### Table of elastic constant C12 and density for crystals of two elements

In this experiment 14 crystals of two elements were calculated with PET-OMat-S+D3(BJ) in UPET, and their elastic constant C12 and density are set out below. Only the mean atomic mass is not a computed value. It is given by the formula of each crystal.

```
crystal    structure  mean atomic mass (u)  C12 (GPa)  density (g/cm³)
HgTe        wurtzite                164.09       35.2              7.7
Sn3N4          I-43d                 58.88       65.3              6.6
ZrO2        P4_2/nmc                 41.07      212.8              6.0
SnSe2      CdI2 type                 92.22       34.3              6.0
CdAs2         I4_122                 87.42       34.3              5.8
InSb     zinc blende                118.29       34.5              5.6
CdSe     zinc blende                 95.69       44.4              5.5
InAs     zinc blende                 94.87       43.0              5.5
InSe             R3m                 96.90       22.1              5.5
SiSe2      CdI2 type                 62.01       38.0              4.8
Sb2S3          P-3m1                 67.94       35.7              4.7
Sc2O3          P-3m1                 27.58      167.3              4.2
MgO        rock salt                 20.15       85.3              3.6
MgS      zinc blende                 28.18       53.1              2.1
```

The mean atomic mass and the elastic constant C12 broadly run against each other: crystals whose mean atomic mass is higher mostly have a lower elastic constant C12. The tendency fails for CdSe relative to CdAs2: the mean atomic mass is higher for CdSe (95.69 u, as against 87.42 u), whereas the elastic constant C12 is higher (44.4 GPa, as against 34.3 GPa). Dividing the table by whether the crystals contain oxygen gives a mean elastic constant C12 of 155.1 GPa for the 3 that do and 40.0 GPa for those that do not. The elastic constant C12 ranges from 22.1 GPa for InSe to 212.8 GPa for ZrO2.